Crystals that contain niobium and their calculated volume per atom and density

Using VASP with rMS-RPBEl, we computed the volume per atom and density of 9 crystals that contain niobium, and the table reports the results. Only the mean atomic mass is not a computed quantity here, as it is determined by the formula.

```json
[
  {"crystal": "NbSi2 (I4/mmm)", "volume per atom (Å³)": 14.66, "mean atomic mass (u)": 49.69, "density (g/cm³)": 5.6},
  {"crystal": "NbN (WC type)", "volume per atom (Å³)": 10.86, "mean atomic mass (u)": 53.46, "density (g/cm³)": 8.2},
  {"crystal": "Nb2N (P-31m)", "volume per atom (Å³)": 13.42, "mean atomic mass (u)": 66.61, "density (g/cm³)": 8.2},
  {"crystal": "NbTe (NiAs type)", "volume per atom (Å³)": 21.10, "mean atomic mass (u)": 110.25, "density (g/cm³)": 8.7},
  {"crystal": "NbCo2Ag (Pm-3m)", "volume per atom (Å³)": 13.80, "mean atomic mass (u)": 79.66, "density (g/cm³)": 9.6},
  {"crystal": "NbMo2 (P4/mmm)", "volume per atom (Å³)": 16.26, "mean atomic mass (u)": 94.94, "density (g/cm³)": 9.7},
  {"crystal": "NbCo2Ag (Heusler)", "volume per atom (Å³)": 13.45, "mean atomic mass (u)": 79.66, "density (g/cm³)": 9.8},
  {"crystal": "NbW (Cmmm)", "volume per atom (Å³)": 16.62, "mean atomic mass (u)": 138.37, "density (g/cm³)": 13.8},
  {"crystal": "NbAu2 (P6/mmm)", "volume per atom (Å³)": 16.95, "mean atomic mass (u)": 162.28, "density (g/cm³)": 15.9}
]
```

Of all entries, NbTe shows the largest volume per atom and NbN the smallest, at 21.10 Å³ and 10.86 Å³ respectively. The volume per atom and the mean atomic mass broadly rise together: a larger volume per atom usually goes with a higher mean atomic mass. An example that departs from the trend is NbSi2. Its volume per atom of 14.66 Å³ lies above the 13.42 Å³ of Nb2N, yet its mean atomic mass is lower: 49.69 u against 66.61 u.